Here we compare 12 crystals that contain copper. We calculate their mean nearest-neighbour distance and maximum atomic spin moment with PBE, using VASP.

\begin{tabular}{lrrr}
\hline
crystal & structure & mean nearest-neighbour distance (Å) & max. spin moment of an atom (μB) \\
\hline
TiCu & P4/mmm & 2.72 & 0.62 \\
SrGdCu10 & P6/mmm & 2.60 & 6.79 \\
NaLi2CuMoSe4 & P-42m & 2.54 & 1.38 \\
CoCu2 & I4/mmm & 2.49 & 1.65 \\
Co4NiCu & Cm & 2.45 & 1.66 \\
Mg3CuO4 & C2/m & 2.05 & 0.59 \\
ZnCuO2 & P-6m2 & 2.03 & 0.09 \\
BaCu3Ru4O12 & Im-3 & 2.01 & 0.57 \\
Zn5CuO6 & Cm & 1.99 & 0.57 \\
CaV4Cu3O12 & Im-3 & 1.97 & 0.39 \\
HfZnCu2O4 & P-3m1 & 1.90 & 0.08 \\
CuWO4 & P-1 & 1.87 & 0.61 \\
\hline
\end{tabular}

The maximum atomic spin moment ranges from 0.08 μB for HfZnCu2O4 to 6.79 μB for SrGdCu10. Crystals with a larger maximum atomic spin moment mostly have a larger mean nearest-neighbour distance as well. The tendency fails for CuWO4 against ZnCuO2: the maximum atomic spin moment of CuWO4 is larger (0.61 μB versus 0.09 μB), and still its mean nearest-neighbour distance is smaller (1.87 Å versus 2.03 Å). TiCu and CuWO4 have nearly the same maximum atomic spin moment, 0.62 μB and 0.61 μB, yet their mean nearest-neighbour distance differs clearly: 2.72 Å against 1.87 Å. If we take the 7 crystals that contain oxygen, their maximum atomic spin moment averages 0.41 μB. The rest average 2.42 μB.